### Change in volume per atom and distance to the site's neighbours of point defects in crystals that contain bismuth

Calculated values of change in volume per atom and distance to the site's neighbours for 8 point defects in crystals that contain bismuth follow. All runs used CHGNet 0.3.0+D3(BJ) in the chgnet package.

```
crystal       crystal structure                                            defect  change in volume (%)  mean distance to neighbours (Å)
BiF5                       I4/m                        Mo-doped, cell of 24 atoms                  -4.4                           1.8903
Li2NbBiO6                   R-3                         W-doped, cell of 40 atoms                  -0.4                           1.9577
LaBi2IO4                 P4/mmm                        Sn-doped, cell of 32 atoms                  -0.6                           2.1800
Bi2Se3                     R-3m  16.7% Cl, −1% biaxial strain in the (0001) plane                   1.0                           2.8507
BiTeF                    P6_3mc                        As-doped, cell of 24 atoms                  -1.9                           2.8882
Bi2Sb2Te3Se3                R3m                        Sn-doped, cell of 30 atoms                  -0.7                           2.9176
BiSb3Te6                    R3m                        Si-doped, cell of 30 atoms                  -0.7                           3.0565
Bi3SbTe6                    R3m                                          11.1% Sn                  -0.5                           3.1409
```

- Knowing the distance to the site's neighbours of a crystal in this table says little about its change in volume per atom.
- For Bi2Se3 with 16.7% Cl and As-doped BiTeF, the distance to the site's neighbours is close (2.8507 Å, 2.8882 Å), while the change in volume per atom is not (1.0 %, -1.9 %).
- The largest change in volume per atom belongs to Bi2Se3 with 16.7% Cl, the smallest to Mo-doped BiF5.